# Elastic constant C13, bulk modulus and Poisson's ratio in a set of crystals of space group I-4m2

For 18 crystals of space group I-4m2 we calculated the elastic constant C13, bulk modulus and Poisson's ratio with SevenNet-l3i5, using SevenNet, and the results are collected in the following table.

| crystal | C13 (GPa) | bulk modulus (GPa) | Poisson's ratio |
|---|---|---|---|
| AlCoNiCu | 173 | 195.8 | 0.3536 |
| TiSi2SnO8 | 155 | 216.6 | 0.3327 |
| AlCuPt2 | 152 | 187.1 | 0.4255 |
| VGaSi2O8 | 148 | 218.3 | 0.3502 |
| ZrHfSiGeO8 | 140 | 202.3 | 0.3123 |
| LuNbSiGeO8 | 137 | 204.5 | 0.3162 |
| HfVNiSi2 | 134 | 168.2 | 0.3566 |
| LaTaSi2O8 | 119 | 171.6 | 0.3402 |
| LaTaSiGeO8 | 106 | 151.5 | 0.4045 |
| Si9C | 82 | 99.9 | 0.2941 |
| LaTa2CuO7 | 78 | 113.8 | 0.2948 |
| Al3As2P | 60 | 74.8 | 0.3000 |
| Al2GaSbAs2 | 46 | 58.9 | 0.3025 |
| ZnCd2Se3 | 42 | 48.2 | 0.3500 |
| Cd2HgSe2S | 42 | 47.2 | 0.3636 |
| ZnCd2Te3 | 32 | 37.6 | 0.3338 |
| MgHg2Te3 | 29 | 34.0 | 0.3440 |
| CdHg4Te5 | 29 | 33.6 | 0.3403 |

Averaged over the 3 crystals that contain tellurium, the elastic constant C13 is 30 GPa. For the rest it is 108 GPa. On the whole, the bulk modulus goes up with the elastic constant C13: where the elastic constant C13 is higher, the bulk modulus tends to be higher too. The tendency does not hold everywhere. Compare AlCoNiCu and VGaSi2O8: the elastic constant C13 is 173 GPa for AlCoNiCu and 148 GPa for VGaSi2O8, while the bulk modulus is 195.8 GPa for AlCoNiCu and 218.3 GPa for VGaSi2O8, so the bulk modulus of AlCoNiCu is lower. The tendency does not hold for AlCuPt2 and LuNbSiGeO8 either. The elastic constant C13 is higher for AlCuPt2 (152 GPa) than for LuNbSiGeO8 (137 GPa), but the bulk modulus of AlCuPt2 is lower, 187.1 GPa as opposed to 204.5 GPa.